The table lists lattice parameter c, elastic constant C33, elastic constant C13 and formation energy for 16 crystals of the WC type, calculated with SevenNet-0 in SevenNet.

```json
[
  {"crystal": "MoC", "c (Å)": 2.8273, "C33 (GPa)": 726, "C13 (GPa)": 262, "formation energy (eV/atom)": -0.0769},
  {"crystal": "MoN", "c (Å)": 2.8508, "C33 (GPa)": 694, "C13 (GPa)": 225, "formation energy (eV/atom)": -0.4161},
  {"crystal": "NbN", "c (Å)": 2.9055, "C33 (GPa)": 743, "C13 (GPa)": 196, "formation energy (eV/atom)": -0.9873},
  {"crystal": "WN", "c (Å)": 2.9100, "C33 (GPa)": 783, "C13 (GPa)": 234, "formation energy (eV/atom)": -0.2100},
  {"crystal": "MoP", "c (Å)": 3.1939, "C33 (GPa)": 441, "C13 (GPa)": 222, "formation energy (eV/atom)": -0.6386},
  {"crystal": "CoRh", "c (Å)": 4.1381, "C33 (GPa)": 295, "C13 (GPa)": 71, "formation energy (eV/atom)": 0.0832},
  {"crystal": "CoW", "c (Å)": 4.1599, "C33 (GPa)": 541, "C13 (GPa)": 259, "formation energy (eV/atom)": 0.0784},
  {"crystal": "NiPd", "c (Å)": 4.2112, "C33 (GPa)": 297, "C13 (GPa)": 120, "formation energy (eV/atom)": 0.0683},
  {"crystal": "CoCu", "c (Å)": 4.2282, "C33 (GPa)": 231, "C13 (GPa)": 86, "formation energy (eV/atom)": 0.1361},
  {"crystal": "FePd", "c (Å)": 4.2694, "C33 (GPa)": 391, "C13 (GPa)": 98, "formation energy (eV/atom)": -0.0585},
  {"crystal": "CuIr", "c (Å)": 4.2943, "C33 (GPa)": 338, "C13 (GPa)": 177, "formation energy (eV/atom)": 0.0992},
  {"crystal": "CuRh", "c (Å)": 4.3036, "C33 (GPa)": 297, "C13 (GPa)": 128, "formation energy (eV/atom)": 0.0664},
  {"crystal": "RhW", "c (Å)": 4.4230, "C33 (GPa)": 584, "C13 (GPa)": 222, "formation energy (eV/atom)": -0.2208},
  {"crystal": "CuAg", "c (Å)": 4.4239, "C33 (GPa)": 165, "C13 (GPa)": 78, "formation energy (eV/atom)": 0.1261},
  {"crystal": "RuW", "c (Å)": 4.4868, "C33 (GPa)": 408, "C13 (GPa)": 249, "formation energy (eV/atom)": -0.0081},
  {"crystal": "NbNi", "c (Å)": 4.5025, "C33 (GPa)": 212, "C13 (GPa)": 121, "formation energy (eV/atom)": 0.0745}
]
```

CoCu has the highest formation energy (0.1361 eV/atom), NbN the lowest formation energy (-0.9873 eV/atom). As the elastic constant C33 rises, the formation energy mostly falls. Compared with MoP, MoC has the higher elastic constant C33 (726 GPa against 441 GPa), yet its formation energy of -0.0769 eV/atom is higher than the -0.6386 eV/atom of MoP. The tendency fails for CoW and FePd too: although the elastic constant C33 of CoW (541 GPa) is higher than that of FePd (391 GPa), its formation energy (0.0784 eV/atom) is higher than that of FePd (-0.0585 eV/atom). The mean formation energy is -0.5378 eV/atom among the 3 crystals that contain nitrogen and -0.0208 eV/atom among the others.